**Distance to the site's neighbours, change in volume per atom and maximum gap near the Fermi level across point defects in crystals that contain zinc**

Here are 8 point defects in crystals that contain zinc. We calculated their distance to the site's neighbours, change in volume per atom and maximum gap near the Fermi level with PBEsol, using VASP.

```
crystal    crystal structure                                                                 defect  mean distance to neighbours (Å)  change in volume (%)  max. gap near the Fermi level (eV)
MgZnSi2O6                 R3                                             Li-doped, cell of 40 atoms                           2.1323                 -0.52                               4.646
MgZnSe2                   Cm  Ni-doped, +0.8% biaxial strain in the (10-10) plane, cell of 32 atoms                           2.3854                 -0.51                               0.571
Mg2ZnCdS4                 Pm                                              P-doped, cell of 32 atoms                           2.4789                  0.56                               1.611
MgZn2O3               Cmc2_1                                                                16.7% N                           1.9949                  0.90                               1.233
ZnCdTeSe                Pmm2                                                               12.5% In                           2.7648                  1.21                               0.343
ZnS                   P6_3mc                                                               16.7% Ga                           2.4606                  3.79                               1.036
MgZnSiO4          I2_12_12_1                                             In-doped, cell of 28 atoms                           2.1821                  3.81                               2.473
Zn3AlInO6                R3m                                                               16.7% Cl                           2.5931                 13.06                               0.384
```

For the maximum gap near the Fermi level, the two ends are Li-doped MgZnSi2O6 at 4.646 eV and ZnCdTeSe with 12.5% In at 0.343 eV. Put the maximum gap near the Fermi level next to the distance to the site's neighbours. Mostly, when one goes up, the other goes down. Here's an exception. The maximum gap near the Fermi level of P-doped Mg2ZnCdS4, 1.611 eV, is larger than the 0.571 eV of Ni-doped MgZnSe2. Even so, the distance to the site's neighbours of P-doped Mg2ZnCdS4 is larger: 2.4789 Å, where Ni-doped MgZnSe2 has 2.3854 Å. One more case is In-doped MgZnSiO4 against MgZn2O3 with 16.7% N. The maximum gap near the Fermi level goes 2.473 eV for In-doped MgZnSiO4 and 1.233 eV for MgZn2O3 with 16.7% N. The distance to the site's neighbours goes 2.1821 Å for In-doped MgZnSiO4 and 1.9949 Å for MgZn2O3 with 16.7% N. So In-doped MgZnSiO4 has the larger maximum gap near the Fermi level, but its distance to the site's neighbours is larger.